Using r2SCAN in VASP 6.6.1, the Young's modulus and band gap were calculated for 15 crystals of three elements, and the results are tabulated below.

```json
[
  {"crystal": "Rb2TiCl6", "structure": "Fm-3m", "Young's modulus (GPa)": 21.24, "band gap (eV)": 2.48},
  {"crystal": "Cd2HgTe3", "structure": "P3m1", "Young's modulus (GPa)": 37.63, "band gap (eV)": 0.39},
  {"crystal": "TlCuTe2", "structure": "P-4m2", "Young's modulus (GPa)": 44.34, "band gap (eV)": 0.00},
  {"crystal": "KCoF3", "structure": "cubic perovskite", "Young's modulus (GPa)": 60.48, "band gap (eV)": 0.00},
  {"crystal": "TiGeO4", "structure": "F-43m", "Young's modulus (GPa)": 63.49, "band gap (eV)": 4.79},
  {"crystal": "Ga2SiS", "structure": "I-42d", "Young's modulus (GPa)": 100.97, "band gap (eV)": 1.70},
  {"crystal": "MgTiN2", "structure": "P3m1", "Young's modulus (GPa)": 125.91, "band gap (eV)": 1.87},
  {"crystal": "TiNbSi2", "structure": "P4/mmm", "Young's modulus (GPa)": 126.26, "band gap (eV)": 0.00},
  {"crystal": "YAgGe", "structure": "P-62m", "Young's modulus (GPa)": 141.13, "band gap (eV)": 0.00},
  {"crystal": "YNiSb", "structure": "half-Heusler", "Young's modulus (GPa)": 151.36, "band gap (eV)": 0.38},
  {"crystal": "SrMgO2", "structure": "P4/mmm", "Young's modulus (GPa)": 187.73, "band gap (eV)": 2.55},
  {"crystal": "CsNbO3", "structure": "cubic perovskite", "Young's modulus (GPa)": 300.30, "band gap (eV)": 1.69},
  {"crystal": "TiTaSi4", "structure": "F222", "Young's modulus (GPa)": 315.64, "band gap (eV)": 0.00},
  {"crystal": "Sc4InN5", "structure": "I4/m", "Young's modulus (GPa)": 352.86, "band gap (eV)": 1.32},
  {"crystal": "Mo3P2C", "structure": "R32", "Young's modulus (GPa)": 365.10, "band gap (eV)": 0.00}
]
```

Values of Young's modulus range from 21.24 GPa for Rb2TiCl6 to 365.10 GPa for Mo3P2C. No clear link between the band gap and the Young's modulus appears in these data. Ga2SiS (1.70 eV) and CsNbO3 (1.69 eV) differ little in band gap. Their Young's modulus, however, is 100.97 GPa and 300.30 GPa respectively.